Below are 11 point defects in crystals that contain selenium with their maximum shift of a host atom, gap between filled and empty levels and outward shift of the neighbours. The values come from calculations with PBE+D3(BJ), run in GPAW 26.7.0.

| crystal | crystal structure | defect | max. shift of a host atom (Å) | gap between filled and empty levels (eV) | mean outward shift of neighbours (Å) |
|---|---|---|---|---|---|
| WSeS | Cm | S-on-Se antisite (site 1 of 4), cell of 24 atoms | 0.02 | 0.852 | -0.024 |
| Ga2In2SeS3 | P3m1 | S-on-Se antisite, +1.5% biaxial strain in the (0001) plane, cell of 32 atoms | 0.02 | 0.610 | -0.023 |
| Ga2SeS | P3m1 | S-on-Se antisite (site 1 of 2), cell of 32 atoms | 0.03 | 1.126 | -0.030 |
| WMoSeS3 | P3m1 | S vacancy (site 3 of 6), cell of 35 atoms | 0.03 | 0.111 | -0.030 |
| Bi4Sb2Te5Se | P3m1 | Te-on-Bi antisite (site 3 of 4), cell of 36 atoms | 0.07 | 0.000 | -0.020 |
| W4Se5S3 | P3m1 | W vacancy (site 1 of 4), cell of 35 atoms | 0.08 | 0.000 | -0.081 |
| SnSeS | P3m1 | S-on-Sn antisite, +0.8% biaxial strain in the (0001) plane, cell of 27 atoms | 0.18 | 0.791 | -0.038 |
| Bi3Te2Se | P3m1 | Bi vacancy (site 3 of 6), cell of 35 atoms | 0.23 | 0.000 | -0.096 |
| Ga2TeSe | P3m1 | Te vacancy (site 2 of 2), cell of 31 atoms | 0.29 | 0.017 | -0.277 |
| MoSeS | P-6m2 | Se-on-Mo antisite (next to 6 Se), cell of 24 atoms | 0.46 | 0.000 | 0.187 |
| W2Se3S | Pmn2_1 | S-on-W antisite (next to 6 Se), cell of 24 atoms | 0.55 | 0.000 | 0.150 |

Crystals with a larger maximum shift of a host atom mostly have a smaller gap between filled and empty levels. Not every pair fits. For the Te vacancy in Ga2TeSe the maximum shift of a host atom is 0.29 Å, for the Te-on-Bi antisite in Bi4Sb2Te5Se it is 0.07 Å, so the Te vacancy in Ga2TeSe has the larger maximum shift of a host atom. Its gap between filled and empty levels, 0.017 eV, is still larger than that of the Te-on-Bi antisite in Bi4Sb2Te5Se, 0.000 eV. The S-on-Se antisite in Ga2SeS against the S-on-Se antisite in Ga2In2SeS3 is a further exception. For the S-on-Se antisite in Ga2SeS the maximum shift of a host atom is 0.03 Å, for the S-on-Se antisite in Ga2In2SeS3 it is 0.02 Å, so the S-on-Se antisite in Ga2SeS has the larger maximum shift of a host atom. The gap between filled and empty levels of the S-on-Se antisite in Ga2SeS is 1.126 eV, which is larger than 0.610 eV.